**Crystals of space group C2/m: formation energy, volume per atom and density**

Set: 11 crystals of space group C2/m. Quantities: formation energy, volume per atom and density. Source: SevenNet-l3i5+D3(BJ) calculations in SevenNet. The mean atomic mass is not a calculated result. It follows from the formula.

```
crystal    formation energy (eV/atom)  volume per atom (Å³)  density (g/cm³)  mean atomic mass (u)
Si3SnO8                        -2.394                   8.9             5.17                  27.6
AlGaO3                         -2.481                  10.2             4.71                  28.9
HfTi3O8                        -3.171                  11.0             5.66                  37.5
SiSn3O8                        -1.926                  11.1             6.36                  42.7
Na2HfZnO4                      -2.375                  11.6             6.36                  44.2
Mg2In2O5                       -2.074                  12.0             5.51                  39.8
ZrTiO4                         -3.160                  13.2             4.25                  33.8
Ba2LaTaO6                      -3.179                  16.3             7.04                  69.1
Ba2LaNbO6                      -3.056                  16.4             6.12                  60.2
ZrSn3S8                        -0.804                  22.2             4.38                  58.7
AlSe                           -0.593                  25.1             3.50                  53.0
```

A higher mean atomic mass usually goes with a larger volume per atom in this table. Not all pairs follow the trend. SiSn3O8 has a higher mean atomic mass than ZrTiO4 (42.7 u vs. 33.8 u). Its volume per atom is smaller, though: 11.1 Å³ vs. 13.2 Å³. The same break in the trend appears for Ba2LaTaO6 and AlSe. The mean atomic mass of Ba2LaTaO6 (69.1 u) is higher than that of AlSe (53.0 u). Even so, the volume per atom of Ba2LaTaO6 (16.3 Å³) is smaller than that of AlSe (25.1 Å³). Top of the range in volume per atom: AlSe, 25.1 Å³. Bottom: Si3SnO8, 8.9 Å³.